Table of surface energy and band gap for films that contain indium

My calculations with PBEsol in VASP gave the surface energy and band gap of the 17 films that contain indium shown in the table.

| crystal | crystal structure | film | surface energy (J/m²) | band gap (eV) |
|---|---|---|---|---|
| InAu3BiSb(001) | P2_1/m | 8.8 Å | 0.467 | 0.000 |
| InAlN2(11-20) | R-3m | 7.7 Å | 2.061 | 0.000 |
| InSn(010) | C2/m | 6.8 Å | 0.426 | 0.000 |
| InNi3Bi(11-20) | P-6m2 | 8.5 Å | 0.953 | 0.000 |
| In2AuSn2(010) | Fmm2 | 7.3 Å | 0.475 | 0.000 |
| Al2In3As4N(010) | R3m | 6.0 Å | 0.621 | 0.427 |
| Sc2Al2InN5(100) | C2/m | 17.6 Å | 2.876 | 0.478 |
| Sc4AlInN6(010) | C2/m | 14.1 Å | 2.732 | 0.507 |
| GaIn4SbAs4(11-20) | R3m | 8.6 Å | 0.531 | 0.834 |
| GaIn3P4(11-20) | R3m | 10.2 Å | 0.671 | 0.986 |
| GaIn2As2P(11-20) | P3m1 | 8.3 Å | 0.588 | 1.084 |
| AlGaInSb3(11-20) | P3m1 | 4.4 Å | 0.438 | 1.132 |
| GaIn3As2P2(010) | Cm | 4.2 Å | 0.516 | 1.620 |
| Ga4InAs2P3(010) | Cm | 4.0 Å | 0.589 | 1.648 |
| InBiS3(010) | P2_1/m | 7.7 Å | 0.403 | 1.774 |
| ScInO3(11-20) | P3m1 | 11.8 Å | 1.300 | 2.144 |
| RbInBr4(010) | P2_1/c | 7.2 Å | 0.029 | 2.618 |

Comparing the band gap with the surface energy, I did not see a consistent pattern in these crystals.